The density of states near the Fermi level, volume per atom, density and lattice parameter c of 6 crystals of space group I4mm that contain germanium were computed with CP2K, using rev-vdW-DF2, and are shown in the following table.

```
crystal	DOS within 0.2 eV of the Fermi level (states/eV per atom)	volume per atom (Å³)	density (g/cm³)	c (Å)
VSiGe	0.44	13.973	6.01	8.0839
MoSiGe	0.15	14.622	7.44	8.1232
WSiGe	0.19	14.624	10.77	8.1024
LaRhGe3	0.33	20.600	7.41	10.1901
LaIrGe3	0.29	20.701	8.81	10.2069
SrPtGe3	0.34	21.519	7.73	10.2306
```

As a rule, the volume per atom is larger where the lattice parameter c is larger, though the rule is not strict. Compare MoSiGe with WSiGe. The lattice parameter c of MoSiGe is larger (8.1232 Å against 8.1024 Å), while its volume per atom is smaller (14.622 Å³ against 14.624 Å³), contrary to the tendency. The 3 crystals that contain silicon have a mean lattice parameter c of 8.1032 Å. For the others, the mean is 10.2092 Å.